**Table of maximum gap near the Fermi level, substitution energy and distance to the site's neighbours for point defects in crystals that contain aluminium**

Values of maximum gap near the Fermi level, substitution energy and distance to the site's neighbours for 6 point defects in crystals that contain aluminium are given below. They were computed with the unnamed plane-wave code using r2SCAN.

| crystal | crystal structure | defect | max. gap near the Fermi level (eV) | substitution energy (eV) | mean distance to neighbours (Å) |
|---|---|---|---|---|---|
| AlAs | zinc blende | Ni-doped, cell of 32 atoms | 1.0 | 2.406 | 2.374 |
| LaAlO3 | R-3c | Er-doped, cell of 40 atoms | 2.5 | 0.193 | 2.638 |
| AlSb | zinc blende | Hg-doped, cell of 54 atoms | 1.4 | 1.325 | 2.773 |
| AlN | wurtzite | Ge-doped, cell of 48 atoms | 2.6 | 8.948 | 2.269 |
| AlCuS2 | I-42d | Ge-doped, cell of 32 atoms | 1.0 | 3.316 | 2.415 |
| Al2O3 | C2/m | Ge-doped, cell of 60 atoms | 3.2 | 6.281 | 1.877 |

- A higher substitution energy mostly goes with a smaller distance to the site's neighbours.
- Hg-doped AlSb and Er-doped LaAlO3 do not follow this tendency. The substitution energy of Hg-doped AlSb is higher (1.325 eV vs. 0.193 eV), yet its distance to the site's neighbours is larger than that of Er-doped LaAlO3 (2.773 Å vs. 2.638 Å).
- The largest value of substitution energy belongs to Ge-doped AlN (8.948 eV), the smallest to Er-doped LaAlO3 (0.193 eV).